**Computed surface energy, ionisation energy and minimum direct gap for films that contain magnesium**

Using PBEsol in GPAW, we calculated the surface energy, ionisation energy and minimum direct gap of 9 films that contain magnesium, and the results are listed below.

| crystal | crystal structure | film | surface energy (J/m²) | ionisation energy (eV) | minimum direct gap (eV) |
|---|---|---|---|---|---|
| Sr2MgH6(10-10) | P-3m1 | 4.7 Å | 0.8 | 2.45 | 1.2 |
| Mg2SnS3(010) | Immm | 8.2 Å | 0.3 | 4.41 | 1.2 |
| MgO(110) | rock salt | 10.4 Å | 2.3 | 4.68 | 2.1 |
| MgSiAs2(11-20) | P3m1 | 10.1 Å | 0.3 | 4.73 | 0.4 |
| MgSnO2(010) | P2_1/m | 3.6 Å | 0.8 | 4.78 | 1.8 |
| MgHf2O5(001) | Cmcm | 5.2 Å | 1.9 | 5.48 | 3.7 |
| MgCdTe2(11-20) | R3m | 9.2 Å | 0.3 | 5.59 | 1.9 |
| Mg3Se2S(100) | I-4m2 | 6.2 Å | 0.6 | 5.89 | 2.8 |
| MgZnSeS(11-20) | P3m1 | 6.0 Å | 0.5 | 6.15 | 2.7 |

A larger minimum direct gap mostly comes with a higher ionisation energy in this table, though not in every case. Exceptions exist. Take MgO(110): its minimum direct gap, 2.1 eV, is larger than that of MgSnO2(010), 1.8 eV. Yet its ionisation energy, 4.68 eV, is lower than that of MgSnO2(010), 4.78 eV.

The same happens with MgHf2O5(001) and MgZnSeS(11-20): MgHf2O5(001) has a larger minimum direct gap than MgZnSeS(11-20) (3.7 eV vs. 2.7 eV) but a lower ionisation energy (5.48 eV vs. 6.15 eV). Of all entries, MgHf2O5(001) has the largest minimum direct gap at 3.7 eV, and MgSiAs2(11-20) has the smallest minimum direct gap at 0.4 eV.